For 15 point defects in crystals that contain sulfur, I calculated the gap between filled and empty levels and defect formation energy with PBE in ABINIT. The results are in the table below.

```json
[
  {"crystal": "CdHgSeS", "crystal structure": "R3m", "defect": "S-on-Se antisite, cell of 28 atoms", "gap between filled and empty levels (eV)": 0.00, "defect formation energy (eV)": 0.061},
  {"crystal": "Be2Cd2TeS3", "crystal structure": "P3m1", "defect": "Cd-on-Be antisite (site 1 of 2), cell of 32 atoms", "gap between filled and empty levels (eV)": 0.00, "defect formation energy (eV)": 0.109},
  {"crystal": "AlGaIn2S6", "crystal structure": "R3", "defect": "Ga-on-In antisite (site 1 of 2), cell of 30 atoms", "gap between filled and empty levels (eV)": 0.59, "defect formation energy (eV)": 0.124},
  {"crystal": "Cd4Hg2TeS5", "crystal structure": "Cm", "defect": "S interstitial, cell of 25 atoms", "gap between filled and empty levels (eV)": 0.22, "defect formation energy (eV)": 1.188},
  {"crystal": "Sn4SeS7", "crystal structure": "R3m", "defect": "S vacancy (site 3 of 3), cell of 23 atoms", "gap between filled and empty levels (eV)": 0.14, "defect formation energy (eV)": 1.323},
  {"crystal": "SnPb2TeS2", "crystal structure": "P3m1", "defect": "S-on-Sn antisite, cell of 24 atoms", "gap between filled and empty levels (eV)": 0.27, "defect formation energy (eV)": 1.766},
  {"crystal": "BaPbSeS", "crystal structure": "R3m", "defect": "Pb interstitial, cell of 29 atoms", "gap between filled and empty levels (eV)": 0.60, "defect formation energy (eV)": 2.348},
  {"crystal": "TiSn3Se2S6", "crystal structure": "Cm", "defect": "S-on-Sn antisite (next to 5 S and 1 Se), cell of 24 atoms", "gap between filled and empty levels (eV)": 0.31, "defect formation energy (eV)": 2.432},
  {"crystal": "Cd3SeS2", "crystal structure": "P3m1", "defect": "Se vacancy, cell of 23 atoms", "gap between filled and empty levels (eV)": 0.95, "defect formation energy (eV)": 2.667},
  {"crystal": "KBiS2", "crystal structure": "R-3m", "defect": "Bi-on-K antisite, cell of 28 atoms", "gap between filled and empty levels (eV)": 0.00, "defect formation energy (eV)": 3.058},
  {"crystal": "PtSiS", "crystal structure": "P2_13", "defect": "Si vacancy, cell of 23 atoms", "gap between filled and empty levels (eV)": 0.45, "defect formation energy (eV)": 3.762},
  {"crystal": "AgGaS2", "crystal structure": "I-42d", "defect": "Ga vacancy, cell of 31 atoms", "gap between filled and empty levels (eV)": 0.00, "defect formation energy (eV)": 4.272},
  {"crystal": "Zn5CdSe2S4", "crystal structure": "P3m1", "defect": "Cd-on-S antisite (site 4 of 4), cell of 36 atoms", "gap between filled and empty levels (eV)": 0.00, "defect formation energy (eV)": 4.427},
  {"crystal": "Al5CuS8", "crystal structure": "F-43m", "defect": "Al vacancy (6-fold site), cell of 27 atoms", "gap between filled and empty levels (eV)": 0.00, "defect formation energy (eV)": 4.902},
  {"crystal": "BaPt2S3", "crystal structure": "P4_12_12", "defect": "Ba vacancy, cell of 23 atoms", "gap between filled and empty levels (eV)": 0.00, "defect formation energy (eV)": 5.240}
]
```

The gap between filled and empty levels is 0.59 eV for the Ga-on-In antisite in AlGaIn2S6 and 0.60 eV for the Pb interstitial in BaPbSeS, practically the same. The defect formation energy, by contrast, is 0.124 eV and 2.348 eV respectively. There is no evident connection between the gap between filled and empty levels and the defect formation energy among these crystals.

The defect energies are for neutral defects, with atoms exchanged with the pure elements.